# Table of volume per atom and formation energy for crystals of two elements

Listed below are 9 crystals of two elements with their volume per atom and formation energy, as obtained from PET-OMat-S calculations in UPET. Mean atomic mass: obtained from the formula, not computed.

| crystal | structure | volume per atom (Å³) | formation energy (eV/atom) | mean atomic mass (u) |
|---|---|---|---|---|
| W3Mo2 | C2/m | 16.0 | -0.009 | 149 |
| MnW | Cmm2 | 13.9 | 0.122 | 119 |
| In3Pd2 | P-3m1 | 20.8 | -0.467 | 111 |
| HfSi | P6_3/mmc | 24.0 | -0.150 | 103 |
| Co2W | P-3m1 | 12.9 | 0.284 | 101 |
| RuMo7 | P2/m | 15.6 | 0.063 | 97 |
| AlIn2 | I4/mmm | 24.2 | 0.136 | 86 |
| MgSe | P6_3mc | 27.0 | -1.252 | 52 |
| Ti2N | I4_1/amd | 12.8 | -1.348 | 37 |

Across the table, the volume per atom ranges from 12.8 Å³ for Ti2N to 27.0 Å³ for MgSe. Sorting the entries by formation energy does not bring the volume per atom into any clear order.